## Calculated minimum optical phonon frequency and formation energy for crystals of two elements

The table lists the minimum optical phonon frequency and formation energy of 10 crystals of two elements, calculated with MACE-MPA-0 in MACE.

| crystal | min. optical phonon at Γ (cm⁻¹) | formation energy (eV/atom) |
|---|---|---|
| Al3Rh2 (P-3m1) | 160.8 | −0.85 |
| RhB (NiAs type) | 170.1 | −0.40 |
| YAg2 (I4/mmm) | 95.5 | −0.34 |
| CuPd3 (I4/mmm) | 118.6 | −0.06 |
| Ge9Sn (Imm2) | 58.6 | 0.02 |
| NiRh2 (Immm) | 130.6 | 0.03 |
| Ti7V (P-6m2) | −41.2 | 0.05 |
| FeAu7 (Fm-3m) | 28.4 | 0.12 |
| Cu2W (P6/mmm) | 114.4 | 0.33 |
| Li2Ta (Cmmm) | −104.7 | 0.40 |

Crystals with a higher minimum optical phonon frequency mostly had a lower formation energy. One exception was NiRh2: its minimum optical phonon frequency was higher than that of YAg2 (130.6 cm⁻¹ against 95.5 cm⁻¹), yet its formation energy was higher (0.03 eV/atom against −0.34 eV/atom). A further case was recorded for Cu2W and Ge9Sn: although the minimum optical phonon frequency of Cu2W (114.4 cm⁻¹) was higher than that of Ge9Sn (58.6 cm⁻¹), the formation energy of Cu2W (0.33 eV/atom) was higher than that of Ge9Sn (0.02 eV/atom). The highest formation energy was found for Li2Ta, at 0.40 eV/atom. The lowest formation energy belonged to Al3Rh2, at −0.85 eV/atom. Averaged over the 3 crystals that contain rhodium, the formation energy was −0.41 eV/atom. For the remaining crystals the mean was 0.07 eV/atom.

Negative entries among the phonon frequencies in the table represented imaginary frequencies. They were interpreted to mean that the crystal was not stable in the structure used for the calculation.